# Table of gap between filled and empty levels and change in volume per atom for point defects in crystals that contain oxygen

This table covers 10 point defects in crystals that contain oxygen. For each crystal it gives gap between filled and empty levels and change in volume per atom, as calculated with r2SCAN in GPAW 26.7.0.

| crystal | crystal structure | defect | gap between filled and empty levels (eV) | change in volume (%) |
|---|---|---|---|---|
| ZrO2 | P4_2/nmc | Hf-doped, cell of 24 atoms | 4.7 | −0.229 |
| Ba2TiSnO6 | Fm-3m | Pb-doped, cell of 40 atoms | 2.1 | 1.365 |
| CaSb2O6 | P-31m | 16.7% N | 1.8 | 2.112 |
| CsClO3 | P2_1/m | 25% Se | 1.3 | 1.104 |
| ZnO | zinc blende | Se-doped, cell of 32 atoms | 1.0 | 4.143 |
| HfO2 | rutile | 12.5% F | 0.0 | 2.418 |
| Mg7ZnO8 | Cmmm | 14.3% Au | 0.0 | 6.788 |
| Ba2PbO4 | I4/mmm | 25% F | 0.0 | 8.574 |
| KLaTi2O6 | P4/mmm | 16.7% N | 0.0 | 1.884 |
| SiGe2SnO8 | C2/m | 12.5% Cl | 0.0 | 20.121 |

Crystals with a larger change in volume per atom mostly have a smaller gap between filled and empty levels. The rule has exceptions. One exception is Se-doped ZnO. Its change in volume per atom of 4.143 % exceeds the 1.884 % of KLaTi2O6 with 16.7% N. Its gap between filled and empty levels, 1.0 eV, is nevertheless larger than the 0.0 eV of KLaTi2O6 with 16.7% N.